**Band gap and basal-plane lattice thermal conductivity at 300 K of crystals of space group P-4m2 that contain selenium**

For 6 crystals of space group P-4m2 that contain selenium the table gives band gap and basal-plane lattice thermal conductivity at 300 K, each value calculated at the r2SCAN level with VASP.

```
crystal	band gap (eV)	basal-plane lattice thermal conductivity at 300 K (W/(m K))
Be4Te3Se	2.303	45
MgBeSe2	3.311	27
Mg2SeS	3.476	22
BeCdSe2	2.031	12
MgCdSe2	2.041	9
Cd2TeSe	0.915	5
```

Of all the crystals here, the basal-plane lattice thermal conductivity at 300 K is highest for Be4Te3Se (45 W/(m K)) and lowest for Cd2TeSe (5 W/(m K)). Looking across the table, a higher basal-plane lattice thermal conductivity at 300 K tends to come with a larger band gap. The tendency does not hold for every pair. Be4Te3Se has the higher basal-plane lattice thermal conductivity at 300 K (45 W/(m K) against 22 W/(m K) for Mg2SeS), yet its band gap of 2.303 eV is smaller than that of Mg2SeS, at 3.476 eV. Averaged over the 3 crystals that contain cadmium, the basal-plane lattice thermal conductivity at 300 K is 9 W/(m K). For the remaining ones it is 31 W/(m K).